Computed values of density and formation energy for crystals of space group R3m that contain selenium

Values of density and formation energy are given for 8 crystals of space group R3m that contain selenium. All were obtained from r2SCAN calculations performed with the unnamed code.

\begin{tabular}{lrr}
\hline
crystal & density (g/cm³) & formation energy (eV/atom) \\
\hline
Hg5Te4Se & 7.7 & -0.20 \\
HgCdSe2 & 6.7 & -0.51 \\
Cd2Hg2Te3Se & 6.7 & -0.39 \\
Cd4HgTe4Se & 6.1 & -0.52 \\
AgAsSeS & 6.0 & -0.08 \\
Cd5Te4Se & 5.6 & -0.59 \\
Zn5Te4Se & 5.6 & -0.60 \\
Zn5Cd2Se7 & 5.4 & -0.80 \\
\hline
\end{tabular}

The density ranges from 5.4 g/cm³ for Zn5Cd2Se7 to 7.7 g/cm³ for Hg5Te4Se. A higher formation energy tends to accompany a higher density, though not in every case.

Although AgAsSeS has a higher formation energy than HgCdSe2 (-0.08 eV/atom and -0.51 eV/atom), its density of 6.0 g/cm³ is lower than the 6.7 g/cm³ of HgCdSe2. The mean density is 6.8 g/cm³ for the 4 crystals that contain mercury and 5.7 g/cm³ for the rest.

It cannot be inferred from these calculations that all of the crystals are obtainable in practice, and some have so far been proposed only theoretically.